Listed below are minimum direct gap, mean nearest-neighbour distance and density of 16 crystals that contain sodium. Every value was calculated with rev-vdW-DF2 using VASP 6.6.1.

```
crystal        structure  minimum direct gap (eV)  mean nearest-neighbour distance (Å)  density (g/cm³)
NaCl                Cmcm                    4.512                                 2.76              2.1
NaLi7O4               Cm                    4.330                                 1.97              2.1
Na4Br3Cl           Pm-3m                    4.309                                 2.93              3.0
Na2CdCl2F2        P4/mmm                    3.689                                 2.49              2.6
NaScH2F2             R3m                    3.290                                 2.10              2.5
Na2ICl              Amm2                    3.182                                 2.83              2.9
Na2TeO3             Pma2                    3.126                                 2.04              3.9
NaPO3                R3m                    3.041                                 1.66              2.3
Na2Te       antifluorite                    2.025                                 3.14              3.0
NaBiHN               R3m                    1.938                                 2.41              6.5
NaInBrCl            Amm2                    1.910                                 2.86              3.6
NaBiS2              R-3m                    1.558                                 2.86              5.2
KNaAl2Te4           I422                    1.454                                 2.86              4.3
Na2HfSnO4             Cm                    0.613                                 2.12              5.4
NaGaTe2              R3m                    0.448                                 2.98              4.5
NaAgSe            P4/nmm                    0.215                                 2.82              5.0
```

In most cases, the density is lower where the minimum direct gap is larger. Compare Na4Br3Cl with NaPO3: Na4Br3Cl has the larger minimum direct gap, 4.309 eV against 3.041 eV, and still its density (3.0 g/cm³) is higher than that of NaPO3 (2.3 g/cm³). The minimum direct gap hardly separates NaBiHN (1.938 eV) from NaInBrCl (1.910 eV). Their density, however, does: 6.5 g/cm³ for NaBiHN and 3.6 g/cm³ for NaInBrCl.